The table lists the densities of states near the Fermi level of 8 crystals that contain molybdenum, calculated with PBEsol in ABINIT. The geometries used here come from relaxations with PBE. Unlike the other columns, the mean atomic mass comes directly from the formula.

| crystal | structure | mean atomic mass (u) | DOS within 0.2 eV of the Fermi level (states/eV per atom) |
|---|---|---|---|
| AlMo | Cmmm | 61.47 | 0.583 |
| TaMo | Cmmm | 138.45 | 0.724 |
| WMoSi2Ge2 | P4mm | 80.20 | 0.171 |
| RuMo | P4/mmm | 98.51 | 1.082 |
| Hf3MoN2 | Amm2 | 109.91 | 0.487 |
| AgMo | Cmmm | 101.91 | 0.728 |
| NbCo6Mo | P-6m2 | 67.81 | 0.993 |
| RuMo | P-3m1 | 98.51 | 0.921 |

No clear link between the density of states near the Fermi level and the mean atomic mass can be seen here.